# Computed band gaps for crystals that contain lanthanum

Listed below are 15 crystals that contain lanthanum together with their band gaps. These values were obtained from revPBE calculations in Quantum ESPRESSO 7.5. Structural relaxation was carried out in advance with PBE, not with the method used for the values reported here. The mean atomic mass is included for reference. It is determined by the formula, not by the calculations.

| crystal | structure | band gap (eV) | mean atomic mass (u) |
|---|---|---|---|
| LaYAl2O6 | I-42m | 3.774 | 37.8 |
| LaYSc2O6 | Pm | 3.404 | 41.4 |
| La2YTi3O9 | P-3m1 | 0.000 | 43.6 |
| LaTiSO2 | P4/mmm | 0.000 | 50.2 |
| LaTa2AlO8 | C2 | 3.569 | 54.6 |
| La2LuScO6 | Pm | 3.779 | 59.4 |
| La3YO6 | R-3 | 4.027 | 60.2 |
| La2AlBiO6 | P-6m2 | 2.488 | 61.0 |
| LaClO | P4/nmm | 4.032 | 63.5 |
| La2LuYO6 | Pm | 4.099 | 63.8 |
| La2FeBiO6 | P-6m2 | 0.000 | 63.9 |
| BaLaInO4 | I4mm | 2.994 | 65.0 |
| La2O3 | P-3m1 | 3.835 | 65.2 |
| La2InBiO6 | P-6m2 | 1.430 | 69.8 |
| LaLuS3 | P2_1/m | 1.980 | 82.0 |

The band gap and the mean atomic mass of these crystals do not appear to be related in any clear way. Separating the 3 crystals that contain bismuth from the rest gives mean band gaps of 1.306 eV and 2.958 eV, respectively.